Below are 7 crystals of space group I4/m that contain oxygen with their band gaps. The values come from r2SCAN+rVV10 calculations run in VASP 6.6.1. The crystal structures were relaxed beforehand with PBEsol. Unlike the other columns, the mean atomic mass needs no calculation. The formula fixes it.

```
crystal    band gap (eV)  mean atomic mass (u)
HfTiPb2O6            2.5                 73.68
HfSnO3               1.8                 69.04
Sr2HfSnO6            4.9                 56.84
Sr2YTaO6             4.4                 54.11
Sr2TaGaO6            4.6                 52.19
Sr2TiSnO6            3.6                 43.78
Na4IrO4              0.0                 38.69
```

Sr2HfSnO6 has the largest band gap in the table, 4.9 eV. The smallest band gap belongs to Na4IrO4, at 0.0 eV. The mean atomic mass does not follow the band gap in any consistent way here. Splitting the table helps here. The 4 crystals that contain strontium have a mean band gap of 4.4 eV, the others one of 1.4 eV.